# Band gap, formation energy and mean nearest-neighbour distance for crystals of space group Cm that contain tellurium

Calculated values of band gap, formation energy and mean nearest-neighbour distance follow for 19 crystals of space group Cm that contain tellurium. Method: r2SCAN. Program: GPAW 26.7.0. The mean atomic mass comes from the formula, not from the calculations.

```
crystal,mean atomic mass (u),band gap (eV),formation energy (eV/atom),mean nearest-neighbour distance (Å)
KPTeH2O3,30.96,3.56,-1.4440,1.554
Mg4TeSeS2,45.99,2.58,-1.4320,2.515
CaMg2CdTe4,88.94,2.30,-1.0515,2.836
Hf2Sn2TeS7,78.87,0.23,-1.0275,2.565
Zn4TeSeS2,66.53,1.48,-0.8079,2.390
Cd4TeSeS2,90.04,0.88,-0.7115,2.599
Cd6Te4SeS,107.99,0.78,-0.6140,2.692
Mg2ZnAl3Sb3Te3,78.58,1.92,-0.5458,2.681
MgZn2Al3Sb3Te3,82.01,1.90,-0.4808,2.654
ZnCdHg3Te4Se,136.89,0.17,-0.3790,2.700
BiSbTe2S,123.60,0.73,-0.2305,2.817
Sn2Sb2Te3S2,103.10,0.23,-0.1843,2.748
Cu4GeSnTe6,100.93,0.00,-0.1557,2.583
Cu4SiSnTe6,97.21,0.00,-0.1489,2.568
Ge4Sn3Te6Se,106.52,0.43,-0.1429,2.837
Ge8Te5Se3,91.00,0.38,-0.0819,2.717
Ge2Sb2Te4Se,108.68,0.28,-0.0576,2.755
Ge2Sb2Te5,114.09,0.00,-0.0412,2.810
Ge2BiSb3Te8,124.31,0.00,0.0307,2.908
```

As a rule, though with exceptions, a crystal with a larger band gap here has a lower formation energy. MgZn2Al3Sb3Te3 goes against this. Its band gap is larger than that of Hf2Sn2TeS7 (1.90 eV against 0.23 eV), yet its formation energy is higher (-0.4808 eV/atom against -1.0275 eV/atom). The same holds for Ge4Sn3Te6Se compared with ZnCdHg3Te4Se. The band gap of Ge4Sn3Te6Se, 0.43 eV, is larger than the 0.17 eV of ZnCdHg3Te4Se, yet its formation energy, -0.1429 eV/atom, is higher than -0.3790 eV/atom. Among the crystals, the 4 that contain magnesium average 2.17 eV in band gap. The others average 0.61 eV.